## Table of minimum direct gap and formation energy for crystals that contain magnesium

Listed below are 12 crystals that contain magnesium together with their minimum direct gap and formation energy. All values were calculated with PBEsol using CP2K 2026.2.

| crystal | minimum direct gap (eV) | formation energy (eV/atom) |
|---|---|---|
| Mg2HfTiO6 (R3) | 3.85 | -3.1466 |
| Mg2ZnN2 (I4/mmm) | 0.37 | -0.4898 |
| Ba2MgWO6 (Fm-3m) | 2.99 | -2.8843 |
| MgSiO3 (C2/m) | 4.36 | -2.6106 |
| MgSeO4 (Cmcm) | 3.05 | -1.4422 |
| Mg7ZnS8 (Cmmm) | 1.82 | -1.3330 |
| La2MgHfO6 (R3) | 4.87 | -3.3840 |
| CsMgCl3 (R-3m) | 5.07 | -2.0188 |
| MgO2 (R-3m) | 2.30 | -1.6472 |
| MgZnO2 (R3m) | 1.35 | -1.9829 |
| MgZnO2 (P3m1) | 1.59 | -2.0196 |
| Mg2ZnCdS4 (P4mm) | 1.28 | -0.9758 |

- Among the listed crystals, the minimum direct gap is largest for CsMgCl3, at 5.07 eV, and smallest for Mg2ZnN2, at 0.37 eV.
- Minimum direct gap and formation energy tend to run in opposite directions: where the minimum direct gap is larger, the formation energy is mostly lower.
- This does not hold for every pair. MgSeO4 has a larger minimum direct gap than MgZnO2 (P3m1) (3.05 eV against 1.59 eV), but a higher formation energy (-1.4422 eV/atom against -2.0196 eV/atom).
- The mean minimum direct gap is 1.28 eV for the 5 crystals that contain zinc and 3.78 eV for all others.

It should be kept in mind that some of these crystals exist only on paper. Calculations of this kind do not establish whether they can be made.